## Results for crystals that contain selenium: longitudinal speed of sound and shear modulus

Listed below are the longitudinal speed of sound and shear modulus of 13 crystals that contain selenium. The numbers come from calculations with MACE-MPA-0 as the method and MACE as the code. No calculation enters the mean atomic mass, which follows from the composition given by each formula.

| crystal | structure | longitudinal speed of sound (km/s) | shear modulus (GPa) | mean atomic mass (u) |
|---|---|---|---|---|
| Mg4ZnSe5 | C2/m | 5.071 | 40 | 55.7 |
| Zn6Te2SeS3 | Pmm2 | 4.195 | 23 | 68.6 |
| Zn4TeSe2O | P-42m | 3.976 | 19 | 70.4 |
| Mg2InCuSe4 | P1 | 3.899 | 16 | 67.9 |
| Mn2TeSe | P4/mmm | 3.776 | 28 | 79.1 |
| LiGaSe2 | I-42d | 3.691 | 18 | 58.7 |
| Cd4TeSe2S | Pmmm | 3.547 | 23 | 95.9 |
| Pt3P2Se2 | I2_13 | 3.420 | 18 | 115.0 |
| Sn4PbSe5 | I4/mmm | 3.389 | 20 | 107.7 |
| ZnHgSe2 | Pna2_1 | 3.306 | 18 | 106.0 |
| Cd2Hg3Te3Se2 | Cm | 2.850 | 14 | 136.7 |
| Hg4Te2SeS | R3m | 2.802 | 14 | 146.1 |
| CdPb3Te2Se2 | Cm | 2.791 | 16 | 143.4 |

- Averaged over the 3 crystals that contain mercury, the shear modulus is 15 GPa, and over the remaining ones it is 22 GPa.
- In most pairs of crystals, the one with the higher shear modulus also has the higher longitudinal speed of sound.
- Sn4PbSe5 and Mg2InCuSe4 go against this tendency: Sn4PbSe5 has the higher shear modulus (20 GPa against 16 GPa), yet its longitudinal speed of sound is lower, 3.389 km/s against 3.899 km/s.